Gap between filled and empty levels and maximum atomic spin moment for a set of point defects in crystals that contain silicon

The table below lists the gap between filled and empty levels and maximum atomic spin moment of 9 point defects in crystals that contain silicon, all calculated with HSE06@PBE in GPAW. Note for reference: the atomic positions and cells were relaxed with LDA before these calculations were run.

```json
[
  {"crystal": "SiGeN2O", "crystal structure": "Cc", "defect": "N interstitial, cell of 31 atoms", "gap between filled and empty levels (eV)": 3.449, "max. spin moment of an atom (μB)": 0.326},
  {"crystal": "Si2CO6", "crystal structure": "C2", "defect": "16.7% N", "gap between filled and empty levels (eV)": 2.560, "max. spin moment of an atom (μB)": 0.288},
  {"crystal": "Si5GeN8", "crystal structure": "Pm", "defect": "C-doped, cell of 42 atoms", "gap between filled and empty levels (eV)": 2.295, "max. spin moment of an atom (μB)": 0.225},
  {"crystal": "Si2GeN4", "crystal structure": "P2_1/m", "defect": "C-doped, cell of 28 atoms", "gap between filled and empty levels (eV)": 2.020, "max. spin moment of an atom (μB)": 0.222},
  {"crystal": "Si3H", "crystal structure": "–", "defect": "H vacancy, sheet, cell of 31 atoms", "gap between filled and empty levels (eV)": 0.972, "max. spin moment of an atom (μB)": 0.221},
  {"crystal": "Si3N4", "crystal structure": "I-43d", "defect": "C-doped, cell of 28 atoms", "gap between filled and empty levels (eV)": 2.242, "max. spin moment of an atom (μB)": 0.220},
  {"crystal": "MgSiN2", "crystal structure": "Pna2_1", "defect": "C-doped, cell of 32 atoms", "gap between filled and empty levels (eV)": 1.586, "max. spin moment of an atom (μB)": 0.194},
  {"crystal": "Si2N2O", "crystal structure": "Cmc2_1", "defect": "Cl-doped, cell of 30 atoms", "gap between filled and empty levels (eV)": 1.129, "max. spin moment of an atom (μB)": 0.167},
  {"crystal": "SiO2", "crystal structure": "P4_12_12", "defect": "12.5% B", "gap between filled and empty levels (eV)": 0.986, "max. spin moment of an atom (μB)": 0.141}
]
```

The maximum atomic spin moment and the gap between filled and empty levels tend to rise together: a larger maximum atomic spin moment mostly goes with a larger gap between filled and empty levels. One case running against this is the H vacancy in Si3H, whose maximum atomic spin moment (0.221 μB) exceeds that of C-doped MgSiN2 (0.194 μB) while its gap between filled and empty levels (0.972 eV) is smaller than that of C-doped MgSiN2 (1.586 eV). The 3 crystals that contain germanium have a mean maximum atomic spin moment of 0.258 μB, the others a mean of 0.205 μB.